Point defects in crystals that contain phosphorus: defect formation energy and density of states near the Fermi level

We calculated the defect formation energy and density of states near the Fermi level of 8 point defects in crystals that contain phosphorus with PBE, using Quantum ESPRESSO, and the results are listed below.

```json
[
  {"crystal": "GaB5PN5", "crystal structure": "P3m1", "defect": "N-on-P antisite, cell of 48 atoms", "defect formation energy (eV)": -2.4, "DOS within 0.4 eV of the Fermi level (states/eV per atom)": 0.007},
  {"crystal": "GaInSbP", "crystal structure": "P3m1", "defect": "O interstitial, cell of 37 atoms", "defect formation energy (eV)": -2.3, "DOS within 0.4 eV of the Fermi level (states/eV per atom)": 0.165},
  {"crystal": "AlIn2SbP2", "crystal structure": "I4mm", "defect": "H interstitial, cell of 31 atoms", "defect formation energy (eV)": -0.2, "DOS within 0.4 eV of the Fermi level (states/eV per atom)": 0.251},
  {"crystal": "YPbPSe", "crystal structure": "P4/mmm", "defect": "P-on-Se antisite, cell of 32 atoms", "defect formation energy (eV)": 1.2, "DOS within 0.4 eV of the Fermi level (states/eV per atom)": 0.149},
  {"crystal": "Ga2PN", "crystal structure": "P3m1", "defect": "N vacancy, cell of 35 atoms", "defect formation energy (eV)": 1.5, "DOS within 0.4 eV of the Fermi level (states/eV per atom)": 0.140},
  {"crystal": "InPt5P", "crystal structure": "P4/mmm", "defect": "In-on-P antisite, cell of 28 atoms", "defect formation energy (eV)": 1.9, "DOS within 0.4 eV of the Fermi level (states/eV per atom)": 0.284},
  {"crystal": "Rh2P", "crystal structure": "antifluorite", "defect": "Rh-on-P antisite, cell of 24 atoms", "defect formation energy (eV)": 2.6, "DOS within 0.4 eV of the Fermi level (states/eV per atom)": 0.565},
  {"crystal": "MoP", "crystal structure": "Amm2", "defect": "P interstitial, +2% biaxial strain in the (10-10) plane, cell of 33 atoms", "defect formation energy (eV)": 4.3, "DOS within 0.4 eV of the Fermi level (states/eV per atom)": 0.458}
]
```

On the whole, a higher defect formation energy goes with a higher density of states near the Fermi level in this table. Expect some exceptions. The tendency does not hold for the N vacancy in Ga2PN and the O interstitial in GaInSbP. The defect formation energy of the N vacancy in Ga2PN is 1.5 eV and that of the O interstitial in GaInSbP is -2.3 eV, but the density of states near the Fermi level of the N vacancy in Ga2PN (0.140 states/eV per atom) is lower than that of the O interstitial in GaInSbP (0.165 states/eV per atom). The 3 crystals that contain gallium have a mean defect formation energy of -1.1 eV. For the others the mean is 2.0 eV. The defect formation energy ranges from -2.4 eV for the N-on-P antisite in GaB5PN5 up to 4.3 eV for the P interstitial in MoP. All defects here are neutral. Their energies refer to atoms exchanged with the pure elements.